Calculated volume per atom, band gap and density are given for 11 crystals of three elements, using mBEEF as implemented in VASP 6.6.1.

```
crystal	structure	volume per atom (Å³)	band gap (eV)	density (g/cm³)
Bi2SO2	Pnnm	18.84	1.34	8.49
ZnCdSe2	R3m	26.25	1.39	5.31
TiTaSi	P-62m	15.36	0.00	9.26
HfTi5Sn4	P4/m	19.51	0.00	7.60
InAu6Sb	Pmm2	18.45	0.00	15.96
MnNi4Ge3	Im-3m	12.06	0.00	8.73
Al2CO	P-4m2	11.02	1.59	3.09
LiGaS2	I-42d	19.78	3.87	2.95
ScVO4	I4_1/a	10.64	2.77	4.16
Al2GaP3	I-4m2	20.40	2.17	2.94
In2AgAu2	P-3m1	20.87	0.00	11.64
```

Among all entries, ZnCdSe2 has the largest volume per atom at 26.25 Å³, while ScVO4 has the smallest at 10.64 Å³. We see no systematic dependence of density on volume per atom here. Density equals the mean atomic mass divided by the volume per atom. With mass in u and volume in Å³, multiplying by 1.6605 gives g/cm³.